The table lists 6 sheets that contain bromine with their band gap, electron affinity and ionisation energy. All values were calculated with r2SCAN in GPAW. The crystal structures had been relaxed beforehand with rev-vdW-DF2.

```json
[
  {"crystal": "PbBr2", "form": "single layer", "band gap (eV)": 3.24, "electron affinity (eV)": 4.065, "ionisation energy (eV)": 7.3},
  {"crystal": "GaSBr", "form": "single layer", "band gap (eV)": 1.78, "electron affinity (eV)": 4.925, "ionisation energy (eV)": 6.7},
  {"crystal": "CrSBr", "form": "single layer", "band gap (eV)": 1.16, "electron affinity (eV)": 5.358, "ionisation energy (eV)": 6.5},
  {"crystal": "VBr3", "form": "2 layers", "band gap (eV)": 0.41, "electron affinity (eV)": 5.792, "ionisation energy (eV)": 6.2},
  {"crystal": "CoSBr", "form": "single layer", "band gap (eV)": 0.26, "electron affinity (eV)": 5.773, "ionisation energy (eV)": 6.0},
  {"crystal": "Ge2PBr", "form": "single layer", "band gap (eV)": 1.44, "electron affinity (eV)": 4.254, "ionisation energy (eV)": 5.7}
]
```

The electron affinity and the band gap tend to move in opposite directions. Where the electron affinity is larger, the band gap is mostly smaller. Compare GaSBr and Ge2PBr. The electron affinity of GaSBr is larger, at 4.925 eV against 4.254 eV. Yet its band gap is larger: 1.78 eV against 1.44 eV.